The table lists the maximum shift of a host atom and defect formation energy of 10 point defects in crystals that contain tantalum, calculated with PBEsol in VASP.

```json
[
  {"crystal": "TaW3Si8", "crystal structure": "P4/mmm", "defect": "O interstitial, cell of 25 atoms", "max. shift of a host atom (Å)": 0.21, "defect formation energy (eV)": 0.5},
  {"crystal": "TaV2", "crystal structure": "cubic Laves", "defect": "Ta vacancy, cell of 23 atoms", "max. shift of a host atom (Å)": 0.07, "defect formation energy (eV)": 5.7},
  {"crystal": "TaFeSb", "crystal structure": "I-4m2", "defect": "Sb vacancy, −0.5% biaxial strain in the (001) plane, cell of 23 atoms", "max. shift of a host atom (Å)": 0.03, "defect formation energy (eV)": 6.0},
  {"crystal": "TaNb5N6", "crystal structure": "Pmm2", "defect": "N vacancy (site 1 of 4), cell of 23 atoms", "max. shift of a host atom (Å)": 0.03, "defect formation energy (eV)": 5.0},
  {"crystal": "TaW2MoN4", "crystal structure": "P3m1", "defect": "Ta vacancy, cell of 31 atoms", "max. shift of a host atom (Å)": 1.48, "defect formation energy (eV)": 0.8},
  {"crystal": "YScTa2O8", "crystal structure": "P2", "defect": "Y-on-Ta antisite (site 2 of 2), cell of 24 atoms", "max. shift of a host atom (Å)": 0.32, "defect formation energy (eV)": 4.3},
  {"crystal": "TiTaAl6", "crystal structure": "Cmmm", "defect": "Al vacancy (site 1 of 3), cell of 31 atoms", "max. shift of a host atom (Å)": 0.05, "defect formation energy (eV)": 2.4},
  {"crystal": "TaN", "crystal structure": "NiAs type", "defect": "O interstitial, cell of 37 atoms", "max. shift of a host atom (Å)": 0.80, "defect formation energy (eV)": 1.8},
  {"crystal": "Li2TaNbO6", "crystal structure": "R3", "defect": "Nb-on-Li antisite (site 1 of 2), cell of 40 atoms", "max. shift of a host atom (Å)": 0.22, "defect formation energy (eV)": 2.3},
  {"crystal": "Zr2TaC", "crystal structure": "P6_3/mmc", "defect": "C vacancy, cell of 31 atoms", "max. shift of a host atom (Å)": 0.09, "defect formation energy (eV)": 2.0}
]
```

The defect formation energy tends to be lower where the maximum shift of a host atom is larger. The Y-on-Ta antisite in YScTa2O8 and the C vacancy in Zr2TaC go against this. The Y-on-Ta antisite in YScTa2O8 has the larger maximum shift of a host atom (0.32 Å against 0.09 Å), yet its defect formation energy is higher: 4.3 eV against 2.0 eV. Defect formation energy: maximum 6.0 eV (the Sb vacancy in TaFeSb), minimum 0.5 eV (the O interstitial in TaW3Si8). The defects are neutral, and their energies are for atoms exchanged with the pure elements.